Table of Poisson's ratio and longitudinal speed of sound for crystals of space group Im-3m

Calculations with PET-OMAD-S in UPET 0.3.1 yield the Poisson's ratio and longitudinal speed of sound for 13 crystals of space group Im-3m. These values make up the table. The mean atomic mass is not a result of the calculations. It follows directly from the formula.

```
crystal    Poisson's ratio  mean atomic mass (u)  longitudinal speed of sound (km/s)
Sr3CaPb12           0.3187                174.33                                 2.5
Li3ScPd4            0.3369                 61.43                                 4.3
Sc4Ag3Rh            0.3309                 75.79                                 4.7
Nb7Au               0.3591                105.91                                 4.8
Al3GaIr4            0.3062                114.94                                 5.0
Al4RhIr3            0.2836                 98.44                                 5.5
VRh12Sb3            0.2945                103.20                                 5.5
Al4RuOs3            0.2949                 97.46                                 5.5
ScTi3Ru4            0.2952                 74.10                                 6.0
AlRu4Si3            0.2933                 64.44                                 6.7
TiRu4Si3            0.2821                 67.05                                 6.9
Al4Co3Ru            0.2332                 48.22                                 7.1
ReW3O12             0.2765                 58.11                                 7.6
```

Among these crystals, ReW3O12 reaches the highest longitudinal speed of sound. The crystal with the lowest longitudinal speed of sound is Sr3CaPb12. Crystals with a higher longitudinal speed of sound tend to have a lower Poisson's ratio.

Nb7Au and Sr3CaPb12 form an exception. The longitudinal speed of sound of Nb7Au (4.8 km/s) is higher than that of Sr3CaPb12 (2.5 km/s). Even so, the Poisson's ratio of Nb7Au (0.3591) is higher than that of Sr3CaPb12 (0.3187). A further exception appears when ScTi3Ru4 is compared with Al4RhIr3. Here ScTi3Ru4 shows the higher longitudinal speed of sound (6.0 km/s against 5.5 km/s). Yet its Poisson's ratio of 0.2952 is higher than the 0.2836 found for Al4RhIr3. The 5 crystals that contain ruthenium have a mean longitudinal speed of sound of 6.4 km/s. The others average 5.0 km/s.